Minimum direct gap and effective hole mass across a set of crystals of three elements

Using GPAW 26.7.0 with r2SCAN+D3(BJ), the minimum direct gap and effective hole mass were calculated for 19 crystals of three elements. The table below shows what came out. The crystal structures used here were relaxed beforehand with a different method, PBE. The mean atomic mass is not a result of the calculations. It follows directly from the chemical formula.

| crystal | structure | mean atomic mass (u) | minimum direct gap (eV) | hole mass (mₑ) |
|---|---|---|---|---|
| Na2HCl | R-3m | 20.6 | 4.63 | 2.178 |
| Al2CS | R3m | 24.5 | 2.21 | 0.504 |
| NaAsF4 | R-3m | 29.0 | 4.20 | 3.418 |
| Al3AsP2 | Pmn2_1 | 36.3 | 1.66 | 0.411 |
| GaAlP2 | P3m1 | 39.7 | 2.08 | 0.333 |
| Al2AsP | P3m1 | 40.0 | 2.25 | 0.366 |
| ZnGeCl6 | R-3 | 43.8 | 1.75 | 1.012 |
| SrCdF4 | P4/mmm | 46.0 | 4.74 | 2.035 |
| K2CuAs | Cmcm | 54.2 | 1.49 | 1.773 |
| BaMgS2 | R-3m | 56.4 | 3.10 | 0.497 |
| Al3SbAs2 | P3m1 | 58.8 | 0.99 | 0.267 |
| GaInP2 | P3m1 | 61.6 | 1.00 | 0.236 |
| GaAlAs2 | P3m1 | 61.6 | 1.26 | 0.195 |
| CsCu3S2 | P-3m1 | 64.6 | 2.07 | 0.748 |
| GaBiO3 | R-3c | 65.3 | 2.87 | 1.020 |
| AlGa5As6 | C222 | 68.8 | 0.86 | 0.118 |
| GaAlSb2 | P3m1 | 85.1 | 0.64 | 0.120 |
| K6HgTe4 | P6_3mc | 86.0 | 1.67 | 0.869 |
| BaLiBi | P-62m | 117.8 | 0.91 | 0.205 |

As a rule, crystals with a larger effective hole mass also have a larger minimum direct gap, though the rule does not hold in every case. We can see an exception when we compare K2CuAs with Al2AsP. K2CuAs has the larger effective hole mass (1.773 mₑ against 0.366 mₑ), and yet its minimum direct gap of 1.49 eV is smaller than the 2.25 eV of Al2AsP. The crystal with the largest effective hole mass is NaAsF4 (3.418 mₑ), and the one with the smallest effective hole mass is AlGa5As6 (0.118 mₑ). A simple series shows a clear trend. In GaAlP2 0.333 mₑ, GaAlAs2 0.195 mₑ, GaAlSb2 0.120 mₑ, one element is replaced by the next one down its group, and each replacement lowers the effective hole mass.